Calculated formation energy, maximum atomic spin moment and volume per atom of crystals that contain strontium

Listed below are 12 crystals that contain strontium together with their formation energy, maximum atomic spin moment and volume per atom. These quantities were computed at the PBE level, and VASP was used for all calculations.

```
crystal,structure,formation energy (eV/atom),max. spin moment of an atom (μB),volume per atom (Å³)
SrNi2C2,Fddd,0.255,0.00,12.41
SrNbCrSnO6,F-43m,-2.296,2.65,12.53
Sr2Cr5C4,C2/m,0.175,2.31,12.70
Sr2HfMnO6,P4/mmm,-2.796,2.74,12.86
BaSrRuSnO6,I-4,-1.926,1.39,13.68
SrFe3NiB,P6/mmm,0.060,2.19,13.85
SrInCo5,R-3m,0.129,1.72,15.68
Sr5Co4Rh10Si10,Fmmm,-0.744,0.00,16.67
SrMnS3,P6_3mc,-1.102,2.77,20.93
Sr2Zn4CrGe,Cmcm,-0.143,3.63,22.18
Sr5InCo5,P-6m2,0.110,1.59,25.90
Sr3VP3,Cmce,-0.942,0.77,26.67
```

Among the crystals considered, Sr3VP3 has the largest volume per atom, at 26.67 Å³, while the smallest volume per atom, 12.41 Å³, is obtained for SrNi2C2. No clear relation between the formation energy and the volume per atom is apparent in this table. When the crystals are grouped, the 3 that contain oxygen show a mean volume per atom of 13.02 Å³, while the remainder show 18.55 Å³.